Table of Young's modulus, elastic constant C33 and bulk modulus for crystals that contain zinc

This table collects the Young's modulus, elastic constant C33 and bulk modulus of 6 crystals that contain zinc. The values come from MACE-MPA-0+D3(BJ) calculations carried out in MACE 0.3.16. The column of mean atomic mass derives from composition alone.

```
crystal    structure  Young's modulus (GPa)  C33 (GPa)  mean atomic mass (u)  bulk modulus (GPa)
HgZnTe2          R3m                     42      82.68                 130.3                  46
ZnBe3Te3S        R3m                     86     132.50                  63.4                  65
ScZnInO4         R3m                    132     201.78                  41.3                 139
ScZnAlO4         R3m                     76     270.77                  28.8                 156
Mg3Zn2O5        R-3m                    234     318.99                  28.4                 169
La2ZnSiO6     P4/mmm                    240     318.36                  46.7                 185
```

The highest elastic constant C33 in the table belongs to Mg3Zn2O5 (318.99 GPa), the lowest to HgZnTe2 (82.68 GPa). Where the elastic constant C33 is higher, the bulk modulus is mostly higher too. Compare Mg3Zn2O5 and La2ZnSiO6. The elastic constant C33 is higher for Mg3Zn2O5 (318.99 GPa) than for La2ZnSiO6 (318.36 GPa), while the bulk modulus is lower for Mg3Zn2O5 (169 GPa) than for La2ZnSiO6 (185 GPa).